# Density and lattice parameter a for crystals of the WC type

The calculations covered 14 crystals of the WC type. They were done in the chgnet package with CHGNet 0.3.0. The table records the density and lattice parameter a for each.

| crystal | density (g/cm³) | a (Å) |
|---|---|---|
| ZnIn | 6.728 | 3.489 |
| NbAs | 7.778 | 3.470 |
| NbP | 6.364 | 3.356 |
| MgIn | 4.819 | 3.350 |
| MoP | 7.222 | 3.242 |
| CdAg | 9.309 | 3.084 |
| NbC | 7.348 | 3.070 |
| CdPd | 10.139 | 3.059 |
| NbN | 7.986 | 2.979 |
| MoC | 8.577 | 2.929 |
| LiPt | 11.908 | 2.762 |
| CuRh | 10.423 | 2.684 |
| NiCu | 9.066 | 2.515 |
| CoCu | 8.925 | 2.509 |

ZnIn had the largest lattice parameter a in the table, 3.489 Å. CoCu had the smallest, 2.509 Å. A higher density generally went with a smaller lattice parameter a. This was a tendency, not a strict rule.

Compare CdAg with NbN. The density of CdAg was 9.309 g/cm³, that of NbN was 7.986 g/cm³. The lattice parameter a came to 3.084 Å and 2.979 Å. So the lattice parameter a of CdAg was larger, against the tendency. Likewise, CdPd did not follow the pattern when set against CoCu. Its density was higher: 10.139 g/cm³ compared with 8.925 g/cm³. Its lattice parameter a was nevertheless larger: 3.059 Å compared with 2.509 Å. The mean lattice parameter a was 2.569 Å for the 3 crystals that contain copper. It was 3.163 Å for all other crystals.